For 10 crystals of space group P4/mmm that contain oxygen, the density and elastic constant C12 given below were calculated with PBEsol, using the unnamed code.

| crystal | density (g/cm³) | C12 (GPa) |
|---|---|---|
| BaSrTa2O6 | 8.58 | 93.3 |
| Ba2VMnO6 | 6.69 | 107.5 |
| Ba2ZrTiO6 | 6.25 | 92.5 |
| Ca3HgO4 | 5.83 | 75.0 |
| Ba6SiGeO2 | 5.35 | 22.0 |
| SrTi2GeO6 | 5.06 | 123.1 |
| Ca2ZrTiO6 | 4.17 | 146.8 |
| Mg5ZnO6 | 4.16 | 58.4 |
| Mg2ZrTiO6 | 3.85 | 168.7 |
| Ca3MgO4 | 3.42 | 65.7 |

- The density is highest for BaSrTa2O6, at 8.58 g/cm³, and lowest for Ca3MgO4, at 3.42 g/cm³.
- Among the crystals listed, the elastic constant C12 gives no clear indication of the density.
- Averaged over the 4 crystals that contain barium, the density is 6.72 g/cm³. Over the other crystals it is 4.42 g/cm³.